The table below holds the transverse speed of sound and Poisson's ratio of 12 crystals of space group I-4m2, obtained from PBEsol calculations performed in the unnamed code.

```
crystal     transverse speed of sound (km/s)  Poisson's ratio
Ti4CN2                                 4.996             0.28
Mg2Cd3Te5                              1.607             0.35
AlCuPt2                                1.763             0.40
CaCoNiSi2                              3.639             0.27
TaAl2Ru                                2.625             0.35
CuAg2Sn                                1.570             0.39
TiTa2NbGe4                             2.518             0.33
Zr2HfAlN4                              4.555             0.23
CaCoNiSn2                              1.778             0.38
In2AgBiSe2                             1.430             0.37
TaNb2VC4                               4.841             0.23
CaCoNiGe2                              2.882             0.28
```

A higher transverse speed of sound mostly goes with a lower Poisson's ratio. AlCuPt2 departs from this trend: its transverse speed of sound of 1.763 km/s exceeds the 1.430 km/s of In2AgBiSe2, yet its Poisson's ratio of 0.40 is higher than the 0.37 of In2AgBiSe2. The highest transverse speed of sound belongs to Ti4CN2 (4.996 km/s), the lowest to In2AgBiSe2 (1.430 km/s).